Each row holds one of 9 crystals of space group P4/nmm. The columns give the elastic constant C12, maximum zone-centre phonon frequency without LO shift, elastic constant C33 and elastic constant C13, calculated with PET-OMAD-S in UPET.

```
crystal  C12 (GPa)  max. phonon at Γ, no LO shift (cm⁻¹)  C33 (GPa)  C13 (GPa)
KPbSb           20                                   107       25.2       14.9
CsLiSe          12                                   338       27.7       13.7
RbLiSe          11                                   347       33.9       14.6
KLiSe           11                                   362       36.4       16.5
NaLiSe           9                                   400       53.6       19.9
LiBeP           12                                   615      119.3       17.5
ZrAg           106                                   212      155.3       86.9
HfGeSe          89                                   212      193.1       70.5
TiPdGe         141                                   333      281.3       96.4
```

A higher maximum zone-centre phonon frequency without LO shift tends to go with a lower elastic constant C12. The rule does not hold for every pair. TiPdGe and KPbSb form an exception. The maximum zone-centre phonon frequency without LO shift of TiPdGe is 333 cm⁻¹, against 107 cm⁻¹ for KPbSb. The elastic constant C12 of TiPdGe is 141 GPa, which is higher than the 20 GPa of KPbSb. The largest value of the elastic constant C12 is 141 GPa, for TiPdGe. The smallest is 9 GPa, for NaLiSe.